# Computed outward shift of the neighbours, maximum shift of a host atom and gap between filled and empty levels of point defects in crystals that contain cadmium

The table below lists the outward shift of the neighbours, maximum shift of a host atom and gap between filled and empty levels of 13 point defects in crystals that contain cadmium, calculated with PBEsol in VASP 6.6.1.

| crystal | crystal structure | defect | mean outward shift of neighbours (Å) | max. shift of a host atom (Å) | gap between filled and empty levels (eV) |
|---|---|---|---|---|---|
| MgZnCdO3 | P3m1 | Zn-on-Mg antisite (site 2 of 2), cell of 36 atoms | 0.01 | 0.031 | 0.2 |
| Cd3TeSeS | P3m1 | Se vacancy, cell of 23 atoms | -0.31 | 1.078 | 0.4 |
| Mg4ZnCdAs4 | P1 | As vacancy (next to 1 Cd, 4 Mg and 2 Zn), cell of 29 atoms | -0.11 | 0.752 | 0.0 |
| Zn5CdO6 | R3 | O vacancy (site 1 of 4), cell of 23 atoms | -0.14 | 0.236 | 0.8 |
| Zn5CdS6 | P3m1 | S vacancy (site 5 of 6), cell of 35 atoms | -0.25 | 0.606 | 1.6 |
| MgCd2AsP | P3m1 | Mg vacancy, cell of 29 atoms | 0.07 | 0.180 | 0.0 |
| CdO | wurtzite | O vacancy, cell of 35 atoms | -0.24 | 0.314 | 0.9 |
| Zn3CdSe2S2 | P3m1 | Zn vacancy (site 1 of 3), cell of 31 atoms | -0.11 | 0.117 | 0.0 |
| Zn2Cd4Se3S3 | P3m1 | Se vacancy (next to 4 Cd), cell of 35 atoms | -0.53 | 0.562 | 0.8 |
| CdTe | wurtzite | Cd vacancy, cell of 35 atoms | -0.29 | 0.313 | 0.0 |
| ZnCd2Hg3Te6 | P3m1 | Cd-on-Hg antisite (site 2 of 3), cell of 36 atoms | 0.00 | 0.005 | 0.0 |
| ZnCd6S7 | Cm | Cd vacancy (site 4 of 6), cell of 27 atoms | -0.12 | 0.211 | 0.0 |
| Cd2TeSe | R3m | Cd-on-Te antisite, cell of 28 atoms | -0.04 | 0.337 | 0.0 |

The Cd-on-Hg antisite in ZnCd2Hg3Te6 shows the smallest maximum shift of a host atom (0.005 Å), and the Se vacancy in Cd3TeSeS the largest (1.078 Å). Crystals with a larger outward shift of the neighbours tend to have a smaller maximum shift of a host atom, although the trend is not strict. This does not hold for the As vacancy in Mg4ZnCdAs4 and the Cd vacancy in CdTe. Although the outward shift of the neighbours of the As vacancy in Mg4ZnCdAs4 is larger (-0.11 Å compared with -0.29 Å), its maximum shift of a host atom is larger (0.752 Å compared with 0.313 Å). Likewise, the Cd-on-Te antisite in Cd2TeSe has a larger outward shift of the neighbours than the O vacancy in Zn5CdO6 (-0.04 Å compared with -0.14 Å), while the maximum shift of a host atom of the Cd-on-Te antisite in Cd2TeSe, 0.337 Å, is larger than the 0.236 Å found for the O vacancy in Zn5CdO6.